The following table collects calculated density and formation energy for 13 crystals that contain vanadium. We obtain them with revTPSS in VASP. The calculations do not produce the mean atomic mass. It follows from the formula.

| crystal | structure | mean atomic mass (u) | density (g/cm³) | formation energy (eV/atom) |
|---|---|---|---|---|
| VGe2Sb | R3m | 79 | 6.885 | 0.14 |
| V3Pd2 | I4/mmm | 73 | 8.868 | -0.21 |
| VRu | CsCl type | 76 | 9.547 | -0.24 |
| Ti2VWSi4 | Pmmm | 55 | 6.665 | -0.44 |
| Nb2VC3 | P-3m1 | 45 | 7.160 | -0.55 |
| TaV4Si3 | I4/mcm | 59 | 7.229 | -0.58 |
| V2AlC | P6_3/mmc | 35 | 4.973 | -0.58 |
| HfVSiC | R3m | 67 | 8.371 | -0.59 |
| TiV4Si3 | I4/mcm | 42 | 5.339 | -0.65 |
| Zr2VC3 | P-3m1 | 45 | 6.465 | -0.80 |
| NbVN2 | P4/mmm | 43 | 7.087 | -0.93 |
| TaVN2 | P-6m2 | 65 | 11.066 | -1.17 |
| Li2TaVO6 | R-3 | 34 | 5.670 | -2.39 |

- As a rule, the mean atomic mass is higher where the formation energy is higher.
- Compare V2AlC with TaVN2: the formation energy is -0.58 eV/atom for V2AlC and -1.17 eV/atom for TaVN2, while the mean atomic mass is 35 u and 65 u. So the crystal with the higher formation energy here has the lower mean atomic mass.
- Compare Ti2VWSi4 with HfVSiC as well. Here the higher formation energy belongs to Ti2VWSi4 (-0.44 eV/atom, while HfVSiC has -0.59 eV/atom), and still Ti2VWSi4 shows a lower mean atomic mass, namely 55 u against 67 u.
- A similar formation energy, -0.58 eV/atom for V2AlC and -0.59 eV/atom for HfVSiC, does not bring a similar mean atomic mass. The values are 35 u and 67 u.
- The lowest formation energy belongs to Li2TaVO6 (-2.39 eV/atom), the highest formation energy to VGe2Sb (0.14 eV/atom).